# Survey of maximum atomic spin moment and band gap on the k-point mesh in crystals that contain niobium

The table lists the maximum atomic spin moment and band gap on the k-point mesh of 6 crystals that contain niobium, calculated with PBE+U in VASP 6.6.1. A gap below 0.1 eV counts as zero. The mean atomic mass is not a computed result. It follows from the chemical formula.

| crystal | structure | max. spin moment of an atom (μB) | gap on the k-point mesh (eV) | mean atomic mass (u) |
|---|---|---|---|---|
| EuNb2Bi2O9 | Cmc2_1 | 6.7 | 0.5 | 64.27 |
| NbMnF7 | P2_1/m | 4.7 | 3.4 | 31.20 |
| Nb2VFeO8 | Imm2 | 4.3 | 1.4 | 35.05 |
| Nb2Fe2Cu2O9 | P-3c1 | 4.2 | 0.7 | 37.91 |
| K2Nb4V2O13 | C2/m | 2.5 | 0.2 | 36.18 |
| KNb2VO7 | Pmc2_1 | 1.9 | 1.8 | 35.26 |

The mean atomic mass and the band gap on the k-point mesh broadly move in opposite directions across the table. EuNb2Bi2O9 and K2Nb4V2O13 depart from this. EuNb2Bi2O9 has the higher mean atomic mass (64.27 u against 36.18 u), yet its band gap on the k-point mesh is larger (0.5 eV against 0.2 eV).